**Crystals of three elements: calculated density and volume per atom**

Below, 17 crystals of three elements are listed together with their density and volume per atom, which were obtained from PBEsol+SOC calculations in the unnamed code. The mean atomic mass in the table is not a result of the calculations but follows from the formula.

```json
[
  {"crystal": "LiH2N (I-4)", "mean atomic mass (u)": 6, "density (g/cm³)": 1.2, "volume per atom (Å³)": 7.702},
  {"crystal": "MgSiSe3 (R-3)", "mean atomic mass (u)": 58, "density (g/cm³)": 4.6, "volume per atom (Å³)": 20.986},
  {"crystal": "AgGaS2 (I-42d)", "mean atomic mass (u)": 60, "density (g/cm³)": 4.8, "volume per atom (Å³)": 20.943},
  {"crystal": "CsMgBi (P4/nmm)", "mean atomic mass (u)": 122, "density (g/cm³)": 5.4, "volume per atom (Å³)": 37.539},
  {"crystal": "GaInAs2 (P-4m2)", "mean atomic mass (u)": 84, "density (g/cm³)": 5.5, "volume per atom (Å³)": 25.337},
  {"crystal": "LaClO (P4/nmm)", "mean atomic mass (u)": 63, "density (g/cm³)": 5.6, "volume per atom (Å³)": 18.916},
  {"crystal": "GeSnSe2 (R-3m)", "mean atomic mass (u)": 87, "density (g/cm³)": 6.1, "volume per atom (Å³)": 23.817},
  {"crystal": "LaOF (P4/nmm)", "mean atomic mass (u)": 58, "density (g/cm³)": 6.2, "volume per atom (Å³)": 15.549},
  {"crystal": "BaZrO3 (cubic perovskite)", "mean atomic mass (u)": 55, "density (g/cm³)": 6.3, "volume per atom (Å³)": 14.614},
  {"crystal": "Cd2SeS (P4/mmm)", "mean atomic mass (u)": 84, "density (g/cm³)": 6.6, "volume per atom (Å³)": 20.975},
  {"crystal": "GaAuS2 (I-42d)", "mean atomic mass (u)": 83, "density (g/cm³)": 6.6, "volume per atom (Å³)": 20.658},
  {"crystal": "HfSiO4 (I4_1/amd)", "mean atomic mass (u)": 45, "density (g/cm³)": 7.0, "volume per atom (Å³)": 10.762},
  {"crystal": "NbBiO4 (Cmmm)", "mean atomic mass (u)": 61, "density (g/cm³)": 7.2, "volume per atom (Å³)": 14.043},
  {"crystal": "GaAuTe2 (I-42d)", "mean atomic mass (u)": 130, "density (g/cm³)": 7.4, "volume per atom (Å³)": 29.437},
  {"crystal": "CdPbSe2 (P4/mmm)", "mean atomic mass (u)": 119, "density (g/cm³)": 7.8, "volume per atom (Å³)": 25.279},
  {"crystal": "MgHgBi (half-Heusler)", "mean atomic mass (u)": 145, "density (g/cm³)": 8.6, "volume per atom (Å³)": 27.864},
  {"crystal": "GePb3C2 (P3m1)", "mean atomic mass (u)": 120, "density (g/cm³)": 9.1, "volume per atom (Å³)": 21.891}
]
```

For CsMgBi a volume per atom of 37.539 Å³ was obtained, the largest in the set, and for LiH2N one of 7.702 Å³, the smallest. A tendency is seen for the volume per atom to rise with the mean atomic mass: a higher mean atomic mass mostly goes with a larger volume per atom. Against the trend, a higher mean atomic mass is found for LaClO than for MgSiSe3 (63 u and 58 u), whereas the volume per atom of LaClO is smaller: 18.916 Å³, compared with 20.986 Å³. The mean atomic mass is nearly the same for CsMgBi (122 u) and GePb3C2 (120 u), but the volume per atom differs clearly: 37.539 Å³ against 21.891 Å³.